Collected below are the distance to the site's neighbours, density of states near the Fermi level and change in volume per atom of 6 nickel-doped crystals, obtained from r2SCAN calculations carried out with VASP.

| crystal | crystal structure | defect | mean distance to neighbours (Å) | DOS within 0.4 eV of the Fermi level (states/eV per atom) | change in volume (%) |
|---|---|---|---|---|---|
| SrIr2 | cubic Laves | Ni-doped, cell of 24 atoms | 2.7103 | 0.85 | -0.64 |
| CoSi2 | fluorite | Ni-doped, cell of 24 atoms | 2.3268 | 0.31 | 0.27 |
| YIr2 | cubic Laves | Ni-doped, cell of 24 atoms | 2.6094 | 0.67 | -1.01 |
| Ag3Pt | Cu3Au type | Ni-doped, cell of 32 atoms | 2.8265 | 0.40 | -0.75 |
| Cu3Au | Cu3Au type | Ni-doped, cell of 32 atoms | 2.5549 | 0.28 | -1.83 |
| Cs2CoF6 | Fm-3m | Ni-doped, cell of 36 atoms | 1.7887 | 0.09 | -0.36 |

Of the crystals listed, Ni-doped SrIr2 has the highest density of states near the Fermi level, at 0.85 states/eV per atom, and Ni-doped Cs2CoF6 the lowest, at 0.09 states/eV per atom. The table shows a general tendency for the distance to the site's neighbours to rise with the density of states near the Fermi level, even if individual crystals depart from it. Counter to this trend, the density of states near the Fermi level of Ni-doped SrIr2 (0.85 states/eV per atom) is higher than that of Ni-doped Ag3Pt (0.40 states/eV per atom), and yet the distance to the site's neighbours of Ni-doped SrIr2 (2.7103 Å) is smaller than that of Ni-doped Ag3Pt (2.8265 Å).